Calculated values: mean nearest-neighbour distance and density of crystals that contain phosphorus

For 10 crystals that contain phosphorus, the table gives the mean nearest-neighbour distance and density as calculated with r2SCAN in the unnamed code. Whether every crystal listed can be synthesized is not established by these calculations. Some are known only on paper.

\begin{tabular}{lrr}
\hline
crystal & mean nearest-neighbour distance (Å) & density (g/cm³) \\
\hline
HfTiSbP (P-6m2) & 2.6001 & 8.16 \\
YCdPt2P (P4/nmm) & 2.6394 & 10.67 \\
LuNi4P2 (P4\_2/mnm) & 2.3379 & 9.04 \\
AlIn3P3N (Amm2) & 2.2765 & 4.59 \\
Nb3P (I-42m) & 2.5804 & 7.80 \\
Al6AsPN4 (P3m1) & 1.9857 & 3.31 \\
Ga3InAs2P2 (Pm) & 2.4036 & 4.88 \\
ThPSe (P4/nmm) & 2.9627 & 8.07 \\
Ga6PN5 (P3m1) & 1.9787 & 5.69 \\
GaBP2 (P-3m1) & 2.1938 & 4.08 \\
\hline
\end{tabular}

The crystals with a larger mean nearest-neighbour distance mostly also have a higher density. One exception is AlIn3P3N, whose mean nearest-neighbour distance (2.2765 Å) is larger than that of Ga6PN5 (1.9787 Å) while its density (4.59 g/cm³) is lower than that of Ga6PN5 (5.69 g/cm³). The mean density is 4.53 g/cm³ for the 3 crystals that contain nitrogen and 7.53 g/cm³ for the others.